Calculated maximum shift of a host atom, defect formation energy and outward shift of the neighbours for point defects in crystals that contain antimony

Listed are 14 point defects in crystals that contain antimony. For each, maximum shift of a host atom, defect formation energy and outward shift of the neighbours were calculated with PET-OMat-S+D3(BJ), using UPET.

```
crystal,crystal structure,defect,max. shift of a host atom (Å),defect formation energy (eV),mean outward shift of neighbours (Å)
Bi2Sb2Te5Se,R3m,"Bi-on-Sb antisite (next to 6 Te), cell of 30 atoms",0.082,-0.230,0.06
Sb2Te2Se,R3m,"Sb-on-Te antisite (3-fold site), cell of 35 atoms",0.120,0.357,-0.11
Ga5InSbAs5,P3m1,"As-on-Ga antisite (site 5 of 5), cell of 36 atoms",0.151,1.759,0.11
Sb2S3,R-3m,"S-on-Sb antisite, +1.5% biaxial strain in the (0001) plane, cell of 35 atoms",0.161,0.991,0.07
Al4SbAs2P,Pmm2,"Sb-on-P antisite, cell of 32 atoms",0.214,1.238,0.21
BiSbTe3,–,"Te vacancy (next to 2 Bi and 1 Sb), sheet, cell of 19 atoms",0.236,1.364,-0.11
BiSb3Te3S3,–,"Bi-on-Te antisite (site 2 of 3), sheet, cell of 20 atoms",0.244,0.718,-0.09
BiSb3Te4Se2,Cm,"Se vacancy (next to 1 Bi and 5 Sb), cell of 29 atoms",0.246,2.038,-0.13
SbS,P-3m1,"Sb-on-S antisite (site 3 of 3), cell of 36 atoms",0.252,0.914,0.07
ScSbTe2Se,R3m,"Se vacancy, cell of 34 atoms",0.329,3.426,0.33
Al4SbP3,Amm2,"Sb-on-Al antisite (next to 2 P and 2 Sb), cell of 32 atoms",0.444,2.140,0.21
Sb4AsTe4Br,–,"Te vacancy (site 1 of 4), sheet, cell of 19 atoms",0.695,1.159,-0.30
Al5GaSb4P2,Cm,"Sb vacancy (site 2 of 4), cell of 35 atoms",0.782,2.467,-0.35
LiSbBr4,R-3m,"Br vacancy (next to 3 Li), cell of 23 atoms",2.398,-2.594,0.36
```

The largest outward shift of the neighbours in the table is that of the Br vacancy in LiSbBr4 (0.36 Å), the smallest that of the Sb vacancy in Al5GaSb4P2 (-0.35 Å). No clear dependence of outward shift of the neighbours on defect formation energy is apparent in these data.